The values of volume per atom, density, effective electron mass and band gap in this table are calculated, not measured. They come from PBEsol runs in the unnamed plane-wave code for 10 crystals of space group C2.

```json
[
  {"crystal": "Na3LiNb4O12", "volume per atom (Å³)": 13.47, "density (g/cm³)": 3.943, "electron mass (mₑ)": 3.4, "band gap (eV)": 3.76},
  {"crystal": "Si3SnO8", "volume per atom (Å³)": 15.56, "density (g/cm³)": 2.943, "electron mass (mₑ)": 0.7, "band gap (eV)": 3.54},
  {"crystal": "Hf3GeO8", "volume per atom (Å³)": 27.47, "density (g/cm³)": 3.708, "electron mass (mₑ)": 0.7, "band gap (eV)": 4.61},
  {"crystal": "HfZnSi2O7", "volume per atom (Å³)": 11.50, "density (g/cm³)": 5.411, "electron mass (mₑ)": 0.5, "band gap (eV)": 4.04},
  {"crystal": "LuScGe2O7", "volume per atom (Å³)": 12.87, "density (g/cm³)": 5.596, "electron mass (mₑ)": 0.4, "band gap (eV)": 3.98},
  {"crystal": "ScInGe2O7", "volume per atom (Å³)": 12.71, "density (g/cm³)": 4.952, "electron mass (mₑ)": 0.4, "band gap (eV)": 2.93},
  {"crystal": "Zn3Si2GeP6", "volume per atom (Å³)": 18.99, "density (g/cm³)": 3.721, "electron mass (mₑ)": 0.2, "band gap (eV)": 0.54},
  {"crystal": "Mg3ZnHg2O6", "volume per atom (Å³)": 13.49, "density (g/cm³)": 6.519, "electron mass (mₑ)": 0.1, "band gap (eV)": 0.36},
  {"crystal": "Zn5Te2S3", "volume per atom (Å³)": 22.34, "density (g/cm³)": 5.043, "electron mass (mₑ)": 0.1, "band gap (eV)": 1.48},
  {"crystal": "Ga2Cu2Se3S", "volume per atom (Å³)": 20.62, "density (g/cm³)": 5.392, "electron mass (mₑ)": 0.1, "band gap (eV)": 0.30}
]
```

A larger effective electron mass usually goes with a larger band gap here. This is a tendency, not a strict rule. Compare Na3LiNb4O12 with HfZnSi2O7. The effective electron mass of Na3LiNb4O12 is larger, at 3.4 mₑ versus 0.5 mₑ. Its band gap, at 3.76 eV versus 4.04 eV, is smaller all the same. One more exception comes from Si3SnO8 and LuScGe2O7. Although the effective electron mass of Si3SnO8 is larger at 0.7 mₑ, compared with 0.4 mₑ for LuScGe2O7, the band gap of Si3SnO8 is smaller at 3.54 eV, compared with 3.98 eV for LuScGe2O7. The band gap ranges from 0.30 eV for Ga2Cu2Se3S to 4.61 eV for Hf3GeO8. Band gaps calculated with PBEsol are usually smaller than measured ones.